Calculated with PBEsol in VASP: Young's modulus, volume per atom and Grüneisen parameter of 13 crystals that contain lithium.

\begin{tabular}{lrrr}
\hline
crystal & Young's modulus (GPa) & volume per atom (Å³) & Grüneisen parameter at 300 K \\
\hline
LiCoO2 (R-3m) & 232 & 7.89 & 1.388 \\
Li2SiO3 (Cmc2\_1) & 125 & 9.83 & 1.040 \\
LiCu2Ge (Heusler) & 120 & 12.26 & 2.114 \\
LiPd (WC type) & 102 & 13.48 & 1.455 \\
Li4Zn3CdAs4 (P-43m) & 98 & 17.76 & 1.343 \\
BaLiBi (P6\_3/mmc) & 55 & 32.11 & 1.022 \\
LiAg (I4\_1/amd) & 55 & 15.51 & 1.432 \\
Li2MgAg3 (P-3m1) & 47 & 16.03 & 1.941 \\
LiTl (CsCl type) & 47 & 19.97 & 1.740 \\
Li2Te (antifluorite) & 46 & 22.33 & 1.152 \\
NaLiSe (half-Heusler) & 34 & 22.12 & 1.417 \\
Li3Cu (Cu3Au type) & 32 & 14.73 & 1.177 \\
KLiTe (P4/nmm) & 32 & 29.12 & 1.377 \\
\hline
\end{tabular}

The table shows a tendency: a higher Young's modulus goes mostly with a smaller volume per atom. Against the trend, BaLiBi has a higher Young's modulus than Li3Cu, 55 GPa against 32 GPa, and a volume per atom that is larger, 32.11 Å³ against 14.73 Å³.